**Computed minimum direct gaps, crystals of space group P3m1**

SIESTA 5.4.2 was used with vdW-DF-C09 to calculate the minimum direct gaps of the 12 crystals of space group P3m1 tabulated below. Structures were taken as relaxed with PBEsol prior to the calculations reported here. Unlike the other columns, the mean atomic mass comes straight from the composition and involves no calculation of the crystal.

| crystal | minimum direct gap (eV) | mean atomic mass (u) |
|---|---|---|
| Al2BN3 | 4.02 | 17.8 |
| ScAlN2 | 3.24 | 25.0 |
| Y2ScAl3N6 | 2.47 | 32.3 |
| Si4SnC5 | 2.39 | 29.1 |
| MgZnO2 | 1.69 | 30.4 |
| MgZn3O4 | 1.30 | 35.6 |
| Al2BP3 | 1.29 | 26.3 |
| MgGeO2 | 1.22 | 32.2 |
| ScAl3In2N6 | 0.87 | 36.6 |
| Al2GaIn3N6 | 0.67 | 46.0 |
| Al2BAs3 | 0.52 | 48.3 |
| MgZn8CdO10 | 0.32 | 41.0 |

There is a broad tendency for a larger minimum direct gap to go with a lower mean atomic mass. One counter-example is Y2ScAl3N6, whose minimum direct gap of 2.47 eV is larger than the 1.29 eV of Al2BP3. Even so, its mean atomic mass is higher, at 32.3 u compared with 26.3 u. The mean minimum direct gap is 2.25 eV for the 5 crystals that contain nitrogen and 1.25 eV for those that do not.